Below are 13 crystals that contain antimony. For each, the table gives effective electron mass and band gap as calculated with r2SCAN in GPAW 26.7.0. Structures were relaxed with PBEsol before these calculations.

| crystal | electron mass (mₑ) | band gap (eV) |
|---|---|---|
| Al2GaInSb2As2 (Pm) | 0.078 | 0.54 |
| Al2GaInSb4 (Pm) | 0.074 | 0.58 |
| AlGa7Sb3As5 (Pm) | 0.058 | 0.59 |
| AlGa7SbAs5P2 (Pm) | 0.090 | 0.73 |
| B4SbAsP2 (Pmm2) | 0.299 | 0.78 |
| AlGa3SbAs2P (Pm) | 0.167 | 0.80 |
| Al4SbAsP2 (Pmm2) | 0.276 | 0.83 |
| Ga4SbAsP2 (Pmm2) | 0.109 | 0.83 |
| Al3SbAs2 (P3m1) | 0.332 | 1.07 |
| Al3GaSb4 (I-42m) | 0.158 | 1.17 |
| Li5SbO (F-43m) | 0.187 | 1.29 |
| Li2BiSbO6 (R3) | 0.502 | 1.55 |
| B6Sb (R-3m) | 0.216 | 2.29 |

There is a tendency here. Crystals with a larger effective electron mass usually have a larger band gap. An example that breaks the trend is B4SbAsP2, whose effective electron mass of 0.299 mₑ is larger than the 0.158 mₑ of Al3GaSb4, but whose band gap of 0.78 eV is smaller than the 1.17 eV of Al3GaSb4.